Volume per atom, formation energy and maximum atomic spin moment of crystals of space group R-3c that contain oxygen

Values of volume per atom, formation energy and maximum atomic spin moment for 11 crystals of space group R-3c that contain oxygen are given below. They were computed with VASP 6.6.1 using PBE+U. The mean atomic mass listed for each crystal follows directly from its formula.

```
crystal    mean atomic mass (u)  volume per atom (Å³)  formation energy (eV/atom)  max. spin moment of an atom (μB)
Ba3LaCrO6                 63.54                 17.11                      -3.055                               2.9
Ba3LaNiO6                 64.14                 16.97                      -2.721                               1.6
Ba3MnPdO6                 60.85                 15.88                      -2.374                               4.6
Ba3MnCrO6                 55.90                 15.52                      -2.642                               4.3
Ba3NiRhO6                 60.87                 15.42                      -2.256                               1.8
Sr3LaCoO6                 50.61                 14.73                      -2.848                               0.0
Sr3ScCoO6                 42.07                 13.39                      -2.970                               0.0
Ca3LiVO6                  24.92                 11.87                      -2.966                               0.0
Ca3FeNiO6                 30.07                 11.76                      -2.422                               4.2
Mg3Mn2O6                  25.34                 10.61                      -2.356                               4.5
Mg3Ni2O6                  26.03                 10.00                      -1.942                               1.8
```

Volume per atom: maximum 17.11 Å³ for Ba3LaCrO6, minimum 10.00 Å³ for Mg3Ni2O6. The data show a general tendency for mean atomic mass to increase as volume per atom increases.

Ca3LiVO6 and Mg3Ni2O6 do not follow this tendency. The volume per atom of Ca3LiVO6 is larger (11.87 Å³ vs. 10.00 Å³), yet its mean atomic mass is lower than that of Mg3Ni2O6 (24.92 u vs. 26.03 u). Crystals that contain barium (5 entries) have a mean volume per atom of 16.18 Å³, the others one of 12.06 Å³.